Results for crystals of space group F-43m: density of states near the Fermi level and density

The values in this table were calculated, not taken from elsewhere: density of states near the Fermi level and density for 10 crystals of space group F-43m, from PBEsol runs in VASP 6.6.1. The mean atomic mass was not a result of the calculations but followed from the formula.

```
crystal   mean atomic mass (u)  DOS within 0.2 eV of the Fermi level (states/eV per atom)  density (g/cm³)
Na2ZnGe                  46.00                                                      0.075             4.03
MgInAgSn                 91.43                                                      0.369             6.84
LiGaInPt                 96.64                                                      0.230            10.15
ScZrIr4                 150.84                                                      0.680            15.21
TiInFeCo                 69.37                                                      0.313             8.66
BaAlAuH6                 40.81                                                      0.130             5.42
ZrPd5                   103.89                                                      0.691            10.87
MgTaZnRe                114.21                                                      0.491            12.09
AlCuPtRh                 97.13                                                      0.700            11.78
BaCdCuPd                104.93                                                      0.427             7.83
```

The density ranged from 4.03 g/cm³ for Na2ZnGe up to 15.21 g/cm³ for ScZrIr4. There was a general tendency for a higher mean atomic mass to go with a higher density. BaCdCuPd and LiGaInPt did not fit this. The mean atomic mass of BaCdCuPd was higher (104.93 u against 96.64 u), but its density was lower, 7.83 g/cm³ against 10.15 g/cm³. Even with heavier atoms, BaCdCuPd ended up less dense than LiGaInPt, because its volume per atom of 22.3 Å³ was larger than the 15.8 Å³ of LiGaInPt. Density follows directly from mean atomic mass divided by volume per atom.